## A computational survey of formation energy, density and mean nearest-neighbour distance in crystals of four elements

We report the formation energy, density and mean nearest-neighbour distance of 16 crystals of four elements. All values were obtained from PBE calculations performed with VASP.

```
crystal              formation energy (eV/atom)  density (g/cm³)  mean nearest-neighbour distance (Å)
Au4GePbP4 (Amm2)                         -0.094             9.46                               2.3783
ScFeBiO (P4/nmm)                         -1.388             7.59                               2.3898
LaLuAl2O6 (I-42m)                        -3.283             7.27                               2.0020
Ti3Mo3Si2C4 (P-3m1)                      -0.536             6.20                               2.2082
Ca2ScAuO4 (P4/mmm)                       -2.126             5.66                               2.2313
AlInBiAs (R3m)                           -0.118             5.64                               2.6080
La2ScAlO6 (R3)                           -3.195             5.43                               2.0702
Ga2B2Sb3P (Fmm2)                          0.179             5.39                               2.2494
Na2Bi2SeS3 (Imm2)                        -0.709             5.35                               2.8384
CaZr2SnO6 (P4/mmm)                       -2.750             5.06                               2.2394
Ga2In2As3P (Pm)                          -0.278             5.03                               2.4920
Ti2NbVSi4 (Pmmm)                         -0.421             5.02                               2.5556
YScAl4N6 (Pm)                            -1.210             4.19                               1.9829
NaLiNbO2 (P3m1)                          -1.690             3.98                               2.1211
BeIn2P2S (P-6m2)                         -0.020             3.95                               2.3557
NaLiAl2S4 (P3m1)                         -1.048             2.00                               2.2784
```

Within this table, no clear relation between the density and the formation energy is apparent. The highest density in the table, 9.46 g/cm³, belongs to Au4GePbP4, and the lowest, 2.00 g/cm³, to NaLiAl2S4.

NaLiNbO2 and BeIn2P2S are almost identical in density, with 3.98 g/cm³ and 3.95 g/cm³, but differ markedly in formation energy: -1.690 eV/atom against -0.020 eV/atom. Crystals that contain sulfur, 3 in number, show a mean density of 3.77 g/cm³, whereas the others show a mean of 5.84 g/cm³.